# Density, formation energy and mean nearest-neighbour distance of crystals that contain titanium

The density, formation energy and mean nearest-neighbour distance shown here for 16 crystals that contain titanium were obtained by calculation, with PBE as the method and VASP as the program. Unlike the other columns, the mean atomic mass needs no calculation beyond the chemical formula.

```
crystal,structure,density (g/cm³),formation energy (eV/atom),mean nearest-neighbour distance (Å),mean atomic mass (u)
BaSrTi2O6,Imm2,5.4,-3.12,2.061,41.67
Ti3SiO8,Cmmm,4.1,-2.89,1.874,24.97
Ti2NbVO8,C222,4.2,-2.78,1.965,30.63
ZrTiSiSnO8,P-1,5.2,-2.57,1.897,34.49
Zr3Ti2Pb5O15,R3m,7.7,-2.42,2.076,65.82
HfTi5N6,P-6m2,7.0,-1.62,2.147,41.82
TiSnS2O2,Cmmm,4.5,-1.33,2.210,43.78
Ti3CoNi2Si2Ge,Pm,6.2,-0.74,2.426,49.86
Ti3PtSi4,P2_1/m,6.2,-0.62,2.488,56.38
ZrTi3Si2Ge2,Pmm2,5.5,-0.48,2.645,54.53
TiPd5,F-43m,10.0,-0.18,2.722,96.66
TiAl2GaSb2As2,Pmm2,4.3,-0.17,2.589,70.61
TiTaAl2,P3m1,6.8,-0.06,2.834,70.70
TiInCN,R3m,6.7,-0.06,2.221,47.18
TiAgRu2,Heusler,9.8,0.12,2.699,89.47
TiZnTeC,R3m,5.3,0.24,2.142,63.21
```

If we compare the mean nearest-neighbour distance with the mean atomic mass, we find that the two rise together for the most part. One exception is Ti3CoNi2Si2Ge compared with Zr3Ti2Pb5O15. Although the mean nearest-neighbour distance of Ti3CoNi2Si2Ge is larger, at 2.426 Å against 2.076 Å, its mean atomic mass of 49.86 u is lower than the 65.82 u of Zr3Ti2Pb5O15.

A second exception concerns TiInCN and TiZnTeC. TiInCN has the larger mean nearest-neighbour distance, 2.221 Å against 2.142 Å, yet its mean atomic mass is lower than that of TiZnTeC, 47.18 u against 63.21 u. Of all the crystals listed, TiTaAl2 has the largest mean nearest-neighbour distance (2.834 Å) and Ti3SiO8 the smallest (1.874 Å).